**Crystals of space group P-62m, calculated band gap, electronic permittivity and static permittivity**

For 6 crystals of space group P-62m, the band gap, electronic permittivity and static permittivity were calculated with PBEsol in the unnamed plane-wave code. The values are given below.

| crystal | band gap (eV) | electronic relative permittivity | static relative permittivity |
|---|---|---|---|
| CaF2 | 6.997 | 2.510 | 14 |
| BaF2 | 6.355 | 2.648 | 13 |
| Ca2H3NO6 | 2.853 | 3.061 | 11 |
| Ca2PH3O6 | 1.361 | 3.389 | 14 |
| Mg6SeS5 | 3.140 | 5.755 | 14 |
| Mg6Se5S | 2.481 | 6.555 | 15 |

Of all entries, the band gap is largest for CaF2, at 6.997 eV, and smallest for Ca2PH3O6, at 1.361 eV. Where the electronic permittivity is higher, the band gap is mostly smaller. Against the tendency, the band gap of Mg6SeS5 is larger than that of Ca2H3NO6 (3.140 eV against 2.853 eV), although Mg6SeS5 has the higher electronic permittivity (5.755 against 3.061).